The table below lists the volume per atom, density and formation energy of 20 crystals that contain titanium, calculated with PET-OMAD-S in UPET.

```
crystal         structure  volume per atom (Å³)  density (g/cm³)  formation energy (eV/atom)
ZrTi5               P-62m                17.681            5.174                      0.0237
TiTaMo2           Heusler                15.834           11.030                     -0.1120
Ti3Au          Cu3Au type                16.205            8.725                     -0.2751
Ti4Al3In             Cmmm                16.431            4.892                     -0.3505
TiAl2            I4_1/amd                15.554            3.624                     -0.4345
Ti2NbVPdSi3          Pmmm                14.123            6.323                     -0.5489
ZrHfTi2Si4Ge4          C2                15.759            6.747                     -0.5651
Ti4Si3Ge             P2/m                14.464            4.999                     -0.5971
TiPt                 R-3m                15.192           13.277                     -0.6122
Ti3Pd5             P4/mmm                15.027            9.334                     -0.6311
Ti3PtSi4               Pm                14.432            6.487                     -0.6751
TiIrSi2            P2_1/m                13.928            8.830                     -0.7088
TiWAsP               Imm2                15.179            9.233                     -0.7157
TiSiS4               Cmmm                17.829            3.170                     -0.8479
ZrTiSi2            P2_1/m                15.977            5.074                     -0.9150
Ti6C5                C2/m                10.868            4.824                     -0.9392
Ti2Ta2CN             P3m1                12.927           10.354                     -0.9712
ZrTi4Nb3N8            R3m                10.063            6.946                     -1.6636
ZrTiN2               R-3m                10.539            6.582                     -1.9226
ZrHf3TiN5            Imm2                11.081           11.158                     -1.9357
```

Crystals with a higher formation energy mostly have a larger volume per atom as well. Ti2NbVPdSi3 and ZrTiSi2 go against this. The formation energy of Ti2NbVPdSi3 is higher (-0.5489 eV/atom against -0.9150 eV/atom), but its volume per atom is smaller than that of ZrTiSi2 (14.123 Å³ against 15.977 Å³). If you separate the 4 crystals that contain nitrogen from the others, the mean volume per atom comes to 11.152 Å³ for them and 15.280 Å³ for the rest. TiSiS4 has the largest volume per atom in the table, 17.829 Å³, and ZrTi4Nb3N8 the smallest, 10.063 Å³.